## Films that contain carbon: density of states near the Fermi level and mean nearest-neighbour distance

Listed here are 12 films that contain carbon with their density of states near the Fermi level and mean nearest-neighbour distance, calculated at the r2SCAN level using VASP 6.6.1.

\begin{tabular}{lrrrr}
\hline
crystal & crystal structure & film & DOS within 0.2 eV of the Fermi level (states/eV per atom) & mean nearest-neighbour distance (Å) \\
\hline
ZrHf2CN(11-20) & R3m & 8.1 Å & 0.720 & 2.1406 \\
Nb2CN(100) & Imm2 & 4.5 Å & 0.684 & 2.0954 \\
NbVCO(11-20) & R3m & 9.1 Å & 0.576 & 2.0099 \\
Nb2VCN2(110) & I4/mmm & 4.3 Å & 0.540 & 2.1007 \\
Ta2NbCN2(010) & Amm2 & 9.2 Å & 0.425 & 2.0475 \\
GeC(001) & rock salt & 6.5 Å & 0.422 & 2.1410 \\
Ta2MoCN2(010) & Amm2 & 13.6 Å & 0.391 & 2.0420 \\
HfTaNbC3(010) & Imm2 & 4.5 Å & 0.357 & 2.1656 \\
HfTaC2(11-20) & R-3m & 6.4 Å & 0.356 & 2.1070 \\
Ta2CN(11-20) & P3m1 & 8.1 Å & 0.329 & 2.0082 \\
TaSi2C3(11-20) & P3m1 & 8.5 Å & 0.313 & 1.7984 \\
Hf6CN5(100) & C2/m & 6.8 Å & 0.257 & 2.1989 \\
\hline
\end{tabular}

I find no clear connection between the mean nearest-neighbour distance and the density of states near the Fermi level of these crystals. Nb2CN(100) and HfTaC2(11-20) are almost alike in mean nearest-neighbour distance, at 2.0954 Å and 2.1070 Å, while their density of states near the Fermi level differs clearly, being 0.684 states/eV per atom for Nb2CN(100) and 0.356 states/eV per atom for HfTaC2(11-20).